**Crystals that contain oxygen: maximum atomic spin moment and band gap**

Ran 17 crystals that contain oxygen in SIESTA 5.4.2 with PBEsol+U. The table lists the resulting maximum atomic spin moment and band gap. Note on geometry. Relaxed earlier with PBE, a different method. Not computed: mean atomic mass. It is fixed by the formula.

```
crystal             max. spin moment of an atom (μB)  band gap (eV)  mean atomic mass (u)
LiMg6CrO8 (P4/mmm)                              2.88           0.29                    21
MgFeS2O8 (C2/m)                                 3.74           3.03                    23
FeCuC2O6 (R-3)                                  4.12           0.32                    24
ZnFeC2O6 (R-3)                                  3.73           0.00                    24
FeSO4 (Cmcm)                                    3.74           2.61                    25
MgNiO2 (P-3m1)                                  1.74           2.18                    29
MgNiO2 (R-3m)                                   1.70           3.07                    29
MgNiO2 (P3m1)                                   1.72           2.58                    29
Ti2MnNiO6 (R3)                                  4.49           1.86                    31
TiCoO3 (R-3)                                    2.63           1.53                    31
NaMnAsO4 (Pnma)                                 4.66           1.63                    31
Ti2MnZnO6 (R3)                                  4.59           2.25                    31
GaFeSb2O6 (R3)                                  4.17           1.82                    47
Hf2TiVO8 (P-42m)                                1.01           1.75                    49
HfVO4 (P-4m2)                                   1.11           0.00                    49
Ta2Mn2O7 (Fd-3m)                                4.78           1.88                    53
CrPbO2 (P4/mmm)                                 3.56           0.90                    73
```

Checked band gap against maximum atomic spin moment. No clear relation in this set. Average maximum atomic spin moment: 4.63 μB over the 4 crystals that contain manganese, 2.76 μB over all others.